Each row of the table corresponds to one of 13 crystals that contain selenium and gives its Young's modulus and density. The values were calculated with PET-OMat-S using UPET.

\begin{tabular}{lrrr}
\hline
crystal & structure & Young's modulus (GPa) & density (g/cm³) \\
\hline
Li2VSe2 & I222 & 31 & 3.6 \\
Rb2Li2SeS & P2\_1/m & 36 & 3.2 \\
In8CdHgSb8Se2 & Cm & 43 & 5.5 \\
Mg5ZnSe5S & Pm & 46 & 3.3 \\
Mg5TeSeS3 & R3m & 46 & 2.7 \\
CdW6SnSe6 & P-6 & 55 & 9.9 \\
NbCu3Se3S & R3m & 57 & 5.1 \\
Sn3Se2S & C2/m & 59 & 5.6 \\
V4SeS7 & R3m & 63 & 3.9 \\
BaCoSeO & Cmcm & 65 & 5.6 \\
Ge2Sn2TeSe3 & Pmmm & 65 & 5.8 \\
Fe2TeSe & R-3m & 122 & 8.0 \\
Ta2SeC & Imm2 & 314 & 12.8 \\
\hline
\end{tabular}

Looking at the density and the Young's modulus side by side, the two tend to increase together: a higher density mostly comes with a higher Young's modulus. An example that runs the other way is CdW6SnSe6, whose density of 9.9 g/cm³ is higher than the 5.6 g/cm³ of BaCoSeO, while its Young's modulus, 55 GPa, is lower than the 65 GPa found for BaCoSeO. Among the crystals listed, the highest density belongs to Ta2SeC (12.8 g/cm³) and the lowest density to Mg5TeSeS3 (2.7 g/cm³). Taken together, the 6 crystals in the table that contain sulfur reach a mean density of 4.0 g/cm³, while the others average 7.3 g/cm³.